This table lists the formation energy, Fermi velocity and volume per atom of 9 crystals that contain tin. All values were calculated with PBEsol in VASP.

| crystal | formation energy (eV/atom) | mean Fermi velocity (×10⁵ m/s) | volume per atom (Å³) |
|---|---|---|---|
| ZrRh2Sn (Heusler) | -0.7671 | 2.91 | 16.767 |
| MnPt2Sn (Heusler) | -0.3171 | 6.46 | 16.073 |
| AuPdSnBi (P3m1) | -0.2782 | 9.14 | 22.329 |
| Sc2AuSn (F-43m) | -0.2632 | 1.39 | 20.431 |
| InAgAuSn (P3m1) | -0.1355 | 10.58 | 22.077 |
| AgAuSn2 (P-3m1) | -0.1301 | 10.50 | 22.529 |
| GeSn2Sb (Cm) | 0.0467 | 9.31 | 25.218 |
| AgSn3 (P-3m1) | 0.0486 | 9.25 | 23.917 |
| SiSn2Pb (R3m) | 0.2419 | 6.13 | 32.593 |

The highest formation energy belongs to SiSn2Pb (0.2419 eV/atom). The lowest formation energy belongs to ZrRh2Sn (-0.7671 eV/atom). Crystals with a higher formation energy tend to have a larger volume per atom as well. MnPt2Sn and ZrRh2Sn break the pattern. MnPt2Sn has the higher formation energy, at -0.3171 eV/atom against -0.7671 eV/atom. Its volume per atom, 16.073 Å³, is smaller than the 16.767 Å³ of ZrRh2Sn.